**Table of change in volume per atom and gap between filled and empty levels for sulfur-doped crystals that contain oxygen**

The values of change in volume per atom and gap between filled and empty levels in this table are calculated, not measured. They come from r2SCAN runs in the unnamed plane-wave code for 8 sulfur-doped crystals that contain oxygen.

| crystal | crystal structure | defect | change in volume (%) | gap between filled and empty levels (eV) |
|---|---|---|---|---|
| SrSiO3 | cubic perovskite | S-doped, cell of 40 atoms | 8.8 | 2.976 |
| TiO2 | P4_2/mnm | S-doped, cell of 24 atoms | 7.9 | 1.785 |
| PbO2 | Pbcn | S-doped, cell of 24 atoms | 4.7 | 0.021 |
| CaSiO3 | cubic perovskite | S-doped, cell of 40 atoms | 4.6 | 3.423 |
| GaInO3 | P6_3/mmc | S-doped, cell of 30 atoms | 4.1 | 1.857 |
| MgZn5O6 | P3m1 | S-doped, cell of 36 atoms | 3.0 | 1.425 |
| CaSnO3 | R-3 | S-doped, cell of 40 atoms | 2.8 | 3.238 |
| CaTa4O11 | P6_322 | S-doped, cell of 32 atoms | 1.9 | 2.847 |

The largest change in volume per atom here is 8.8 %, for S-doped SrSiO3. The smallest is 1.9 %, for S-doped CaTa4O11. The change in volume per atom and the gap between filled and empty levels show no clear relation in this table. Averaged over the 3 crystals that contain calcium, the change in volume per atom is 3.1 %. Averaged over all others, it is 5.7 %.